Substitution energy and gap between filled and empty levels across point defects in crystals that contain indium

The table lists 8 point defects in crystals that contain indium with their substitution energy and gap between filled and empty levels. All values come from HSE06 calculations run in the unnamed plane-wave code.

```json
[
  {"crystal": "In2O3", "crystal structure": "R-3c", "defect": "Li-doped, cell of 30 atoms", "substitution energy (eV)": 4.584, "gap between filled and empty levels (eV)": 0.929},
  {"crystal": "Mg2InPN4", "crystal structure": "Pmn2_1", "defect": "Hg-doped, cell of 64 atoms", "substitution energy (eV)": 3.462, "gap between filled and empty levels (eV)": 1.027},
  {"crystal": "Ga4InCu3O8", "crystal structure": "Pmm2", "defect": "Zn-doped, cell of 32 atoms", "substitution energy (eV)": 1.605, "gap between filled and empty levels (eV)": 0.000},
  {"crystal": "AgInTe2", "crystal structure": "I-42d", "defect": "Se-doped, cell of 32 atoms", "substitution energy (eV)": -0.193, "gap between filled and empty levels (eV)": 0.970},
  {"crystal": "InCuTe2", "crystal structure": "I-42d", "defect": "Al-doped, cell of 32 atoms", "substitution energy (eV)": -0.276, "gap between filled and empty levels (eV)": 1.169},
  {"crystal": "In4CdP4S", "crystal structure": "R3m", "defect": "Al-doped, cell of 40 atoms", "substitution energy (eV)": -0.668, "gap between filled and empty levels (eV)": 1.386},
  {"crystal": "In5AgSe4S4", "crystal structure": "P-42m", "defect": "Al-doped, cell of 28 atoms", "substitution energy (eV)": -0.974, "gap between filled and empty levels (eV)": 1.225},
  {"crystal": "InAg2BSe4", "crystal structure": "I-4", "defect": "Ti-doped, cell of 32 atoms", "substitution energy (eV)": -1.216, "gap between filled and empty levels (eV)": 1.568}
]
```

Ti-doped InAg2BSe4 has the largest gap between filled and empty levels here, 1.568 eV. Zn-doped Ga4InCu3O8 has the smallest, 0.000 eV. The substitution energy and the gap between filled and empty levels tend to go opposite ways. A higher substitution energy usually comes with a smaller gap between filled and empty levels. There can be exceptions. Li-doped In2O3 and Zn-doped Ga4InCu3O8 break the pattern. The substitution energy of Li-doped In2O3 is higher: 4.584 eV against 1.605 eV. But its gap between filled and empty levels is larger: 0.929 eV against 0.000 eV. We treat the defects as neutral. Each energy assumes the atoms come from or go to the pure elements.